**Crystals of space group Pmn2_1 that contain germanium: mean nearest-neighbour distance and lattice parameter c**

Here are 17 crystals of space group Pmn2_1 that contain germanium, with their mean nearest-neighbour distance and lattice parameter c as calculated with LDA using SIESTA 5.4.2.

```
crystal	mean nearest-neighbour distance (Å)	c (Å)
GeSnTe2	2.8796	4.53
TiCoSiGe	2.3772	4.92
TiNiSiGe	2.3917	5.00
Li2CdGeO4	1.8583	5.08
TiNiGe2	2.4278	5.09
TiPdSiGe	2.5216	5.10
Ni2SiGe	2.2841	5.60
NiPtSiGe	2.3515	5.84
CoPtSiGe	2.3618	5.91
NiPdGe2	2.3907	5.93
Pt2SiGe	2.4587	5.95
PdPtSiGe	2.4614	6.04
CoPdGe2	2.3716	6.07
PtIrSiGe	2.4295	6.07
Pd2SiGe	2.4565	6.14
Ru2SiGe	2.4461	6.34
PtRuSiGe	2.4477	6.39
```

Looking at lattice parameter c alone, PtRuSiGe leads with 6.39 Å, and GeSnTe2 trails with 4.53 Å. In this table, lattice parameter c and mean nearest-neighbour distance show no clear relation to each other. Li2CdGeO4 and TiPdSiGe have nearly the same lattice parameter c, 5.08 Å and 5.10 Å, but clearly different mean nearest-neighbour distances: 1.8583 Å and 2.5216 Å.